# Calculated volume per atom and maximum atomic spin moment across crystals that contain copper

The values of volume per atom and maximum atomic spin moment in the table come from PBE calculations in GPAW on 15 crystals that contain copper.

```
crystal            volume per atom (Å³)  max. spin moment of an atom (μB)
Mn2In8CuAg (P422)                21.295                             3.144
MnCu2SnS4 (I-4)                  20.775                             4.036
VCr4CuS8 (F-43m)                 17.698                             2.673
Cr2CuS4 (P2/m)                   16.675                             2.534
KCrCuN2 (P-4m2)                  15.534                             1.998
CoCuAg2 (P-6m2)                  14.816                             1.815
MnCuAs (P4/nmm)                  14.533                             3.313
Cu2PdRh3 (P-62m)                 13.900                             0.433
Zn4Fe3Cu (Im-3m)                 12.906                             2.308
Co3Cu2 (P-3m1)                   12.793                             1.730
NiCu2Pt (Pmm2)                   12.767                             0.206
AlCoCu2 (P-3m1)                  12.580                             1.737
VAlCoCu (P4mm)                   12.449                             0.548
CuO2 (Fd-3m)                     11.880                             0.329
Co10NiCu (P3m1)                  11.037                             1.766
```

A larger volume per atom tends to go with a larger maximum atomic spin moment in this set. Cu2PdRh3 and Co10NiCu run against this tendency: Cu2PdRh3 has the larger volume per atom of the two (13.900 Å³ against 11.037 Å³), yet its maximum atomic spin moment, 0.433 μB, is smaller than that of Co10NiCu, 1.766 μB. Compare Zn4Fe3Cu and NiCu2Pt: the volume per atom is almost equal (12.906 Å³, 12.767 Å³), whereas the maximum atomic spin moment differs clearly (2.308 μB, 0.206 μB). Averaged over the 3 crystals that contain manganese, the maximum atomic spin moment comes to 3.498 μB, against 1.506 μB for the rest. The maximum atomic spin moment ranges from 0.206 μB for NiCu2Pt to 4.036 μB for MnCu2SnS4.